## Elemental crystals and their Fermi velocity and volume per atom

The table we put together listed the Fermi velocity and volume per atom of 16 elemental crystals, all calculated with r2SCAN+SOC in the unnamed plane-wave code.

<table>
<tr><th>crystal</th><th>mean Fermi velocity (×10⁵ m/s)</th><th>volume per atom (Å³)</th></tr>
<tr><td>V (Fddd)</td><td>4.1</td><td>13.422</td></tr>
<tr><td>Zn (hcp)</td><td>15.1</td><td>14.353</td></tr>
<tr><td>Mo (bcc)</td><td>8.2</td><td>15.684</td></tr>
<tr><td>Mo (Fddd)</td><td>5.1</td><td>15.915</td></tr>
<tr><td>Ti (bcc)</td><td>3.0</td><td>17.183</td></tr>
<tr><td>Ti (Fddd)</td><td>2.4</td><td>17.200</td></tr>
<tr><td>Nb (bcc)</td><td>5.8</td><td>18.000</td></tr>
<tr><td>Cd (hcp)</td><td>14.9</td><td>21.967</td></tr>
<tr><td>Pa (I4/mmm)</td><td>4.8</td><td>24.679</td></tr>
<tr><td>In (bcc)</td><td>15.9</td><td>26.469</td></tr>
<tr><td>Sb (bcc)</td><td>14.3</td><td>26.931</td></tr>
<tr><td>Sn (I4/mmm)</td><td>15.9</td><td>27.218</td></tr>
<tr><td>Bi (bcc)</td><td>11.5</td><td>32.011</td></tr>
<tr><td>Na (bcc)</td><td>11.2</td><td>37.685</td></tr>
<tr><td>Ra (bcc)</td><td>3.6</td><td>72.313</td></tr>
<tr><td>Cs (bcc)</td><td>6.1</td><td>122.946</td></tr>
</table>

We looked for a link between Fermi velocity and volume per atom and, for these crystals, did not find a clear one. Cs stood out with the largest volume per atom of the set, 122.946 Å³, and V with the smallest volume per atom, 13.422 Å³.